## Computed density of states near the Fermi level, change in volume per atom and distance to the site's neighbours for point defects in crystals that contain silicon

The table lists the density of states near the Fermi level, change in volume per atom and distance to the site's neighbours of 11 point defects in crystals that contain silicon, calculated with PBE in Quantum ESPRESSO.

```
crystal     crystal structure                      defect  DOS within 0.4 eV of the Fermi level (states/eV per atom)  change in volume (%)  mean distance to neighbours (Å)
FeRu2Si               Heusler  Co-doped, cell of 32 atoms                                                      0.655                 -0.67                             2.52
Zr3Ti2Si3            P6_3/mcm  Hf-doped, cell of 32 atoms                                                      0.602                 -0.23                             3.13
TiNbSiGe                 Pmmm                    12.5% Ta                                                      0.516                 -0.01                             2.86
Ti2V2Si7Ge                 C2                    7.14% Cu                                                      0.419                  0.46                             2.61
Co2SiO4                spinel  Al-doped, cell of 28 atoms                                                      0.626                  0.94                             1.79
ZrHfTi2Si8                 Cm  Mg-doped, cell of 24 atoms                                                      0.255                  1.67                             2.74
RuSi                CsCl type  Sn-doped, cell of 32 atoms                                                      0.174                  2.28                             2.64
TiNiSi2                Pmn2_1                      25% Hf                                                      0.390                  2.50                             2.80
Si2GeC                 Pmn2_1                       25% B                                                      0.089                  2.66                             2.01
NiSi2                fluorite  Pd-doped, cell of 24 atoms                                                      0.309                  2.94                             2.46
Si2Ge3C                  P3m1  Sb-doped, cell of 24 atoms                                                      0.165                  3.39                             2.57
```

Across the table, a larger change in volume per atom generally occurs with a lower density of states near the Fermi level. Compared with TiNbSiGe with 12.5% Ta, Al-doped Co2SiO4 has a larger change in volume per atom (0.94 % versus -0.01 %) and yet a higher density of states near the Fermi level (0.626 states/eV per atom versus 0.516 states/eV per atom). Values of change in volume per atom range from -0.67 % for Co-doped FeRu2Si to 3.39 % for Sb-doped Si2Ge3C.